**Table of volume per atom and density of states near the Fermi level, crystals of space group P3m1**

The table lists the volume per atom and density of states near the Fermi level of 11 crystals of space group P3m1. All values were calculated with PBE in SIESTA. These results say nothing about whether each crystal can be made. Some of the crystals are only known on paper.

```
crystal    volume per atom (Å³)  DOS within 0.2 eV of the Fermi level (states/eV per atom)
W3MoN4                   11.947                                                      0.658
VMoAs2                   16.081                                                      0.683
Li2CuN                   11.313                                                      0.088
SiGe3Pb2                 30.026                                                      0.165
TiSi2C3                  11.108                                                      0.343
Zn3SeC                   15.558                                                      0.060
PtRhRu2                  14.406                                                      1.316
CoRh                     12.771                                                      1.347
Zr2HfCN2                 12.368                                                      0.291
GaInSbAs3                29.149                                                      0.166
InNiAuSn                 20.367                                                      0.544
```

The density of states near the Fermi level and the volume per atom show no clear relation in this table. The volume per atom spans from 11.108 Å³ for TiSi2C3 to 30.026 Å³ for SiGe3Pb2. Split the table by whether the crystals contain nitrogen. The 3 that do have a mean volume per atom of 11.876 Å³. The others have 18.683 Å³.